### Calculated distance to the site's neighbours and change in volume per atom of point defects in crystals that contain sodium

The following table gives calculated values of the distance to the site's neighbours and change in volume per atom for 16 point defects in crystals that contain sodium. All calculations were carried out with MACE-MPA-0+D3(BJ) in MACE 0.3.16.

| crystal | crystal structure | defect | mean distance to neighbours (Å) | change in volume (%) |
|---|---|---|---|---|
| Na2S | Pnma | Ca-doped, cell of 24 atoms | 2.824 | 1.124 |
| NaCdSb | Pnma | Cu-doped, cell of 24 atoms | 2.699 | -2.817 |
| Cs2NaLaCl6 | Fm-3m | Ca-doped, cell of 40 atoms | 2.697 | 0.602 |
| NaCuSe | Cmme | 12.5% Sb, +0.8% biaxial strain in the (110) plane | 2.580 | 1.379 |
| K2NaGaAs2 | C2/c | Ti-doped, cell of 24 atoms | 2.510 | -1.035 |
| Na6S5O | P3 | Sr-doped, cell of 36 atoms | 2.416 | -0.111 |
| NaY2CuS4 | Cmcm | 6.25% As | 2.391 | 1.168 |
| Na3ClO | Pm-3m | Pb-doped, cell of 40 atoms | 2.370 | 3.099 |
| Na3SbO3 | I-43m | P-doped, cell of 28 atoms | 2.338 | 5.395 |
| K3NaCr2O8 | P-3m1 | 4.17% Br | 2.320 | 2.669 |
| NaLi4F5 | I4/mmm | Zn-doped, cell of 50 atoms | 2.069 | 0.349 |
| NaFeO2 | P4_12_12 | Mn-doped, cell of 32 atoms | 1.958 | 0.191 |
| Na2WSnO6 | R-3 | Mo-doped, cell of 40 atoms | 1.933 | -0.207 |
| NaNO3 | R-3c | 25% Ge | 1.708 | 4.926 |
| Na2CO3 | C2/m | 12.5% B | 1.388 | 0.235 |
| Na2PdC2 | P-3m1 | B-doped, cell of 30 atoms | 1.385 | 1.164 |

The distance to the site's neighbours ranged from 1.385 Å for B-doped Na2PdC2 to 2.824 Å for Ca-doped Na2S. Between the change in volume per atom and the distance to the site's neighbours, no clear relation could be made out for these crystals. Although NaY2CuS4 with 6.25% As and B-doped Na2PdC2 hardly differed in change in volume per atom (1.168 % against 1.164 %), they differed clearly in distance to the site's neighbours, which was 2.391 Å for NaY2CuS4 with 6.25% As and 1.385 Å for B-doped Na2PdC2. Averaged over the 3 crystals that contain sulfur, the distance to the site's neighbours came to 2.544 Å, against 2.150 Å for the remaining crystals.